The following table gives calculated values for 10 lutetium-doped crystals: the change in volume per atom, substitution energy and maximum gap near the Fermi level, obtained with PBEsol in VASP 6.6.1.

\begin{tabular}{lrrrrr}
\hline
crystal & crystal structure & defect & change in volume (\%) & substitution energy (eV) & max. gap near the Fermi level (eV) \\
\hline
In2O3 & R-3c & Lu-doped, cell of 30 atoms & 0.58 & -4.69 & 1.30 \\
BaO2 & I4/mmm & Lu-doped, cell of 24 atoms & -1.58 & -0.84 & 1.97 \\
Al2O3 & R-3c & Lu-doped, cell of 40 atoms & 3.41 & 0.50 & 5.38 \\
La2YAlO6 & R-3 & Lu-doped, cell of 40 atoms & -0.54 & -0.10 & 4.29 \\
Zr3GeO8 & I-42m & Lu-doped, cell of 24 atoms & 1.61 & 2.43 & 3.97 \\
Cu2ZnSnS4 & I-42m & Lu-doped, cell of 32 atoms & 0.59 & -2.74 & 0.21 \\
Ba2HfO4 & I4/mmm & Lu-doped, cell of 35 atoms & 1.14 & 3.14 & 3.33 \\
ZrPtGe & half-Heusler & Lu-doped, cell of 24 atoms & 0.95 & 0.51 & 1.21 \\
CdSe & wurtzite & Lu-doped, cell of 36 atoms & 1.61 & -1.40 & 0.64 \\
YbH2 & Pnma & Lu-doped, cell of 48 atoms & -1.07 & 0.55 & 2.27 \\
\hline
\end{tabular}

Of the crystals in the table, Lu-doped Al2O3 has the largest change in volume per atom (3.41 %) and Lu-doped BaO2 has the smallest change in volume per atom (−1.58 %). No clear connection between the substitution energy and the change in volume per atom can be read from this table.

We consider neutral defects only, and the energies assume that atoms are exchanged with the pure elements.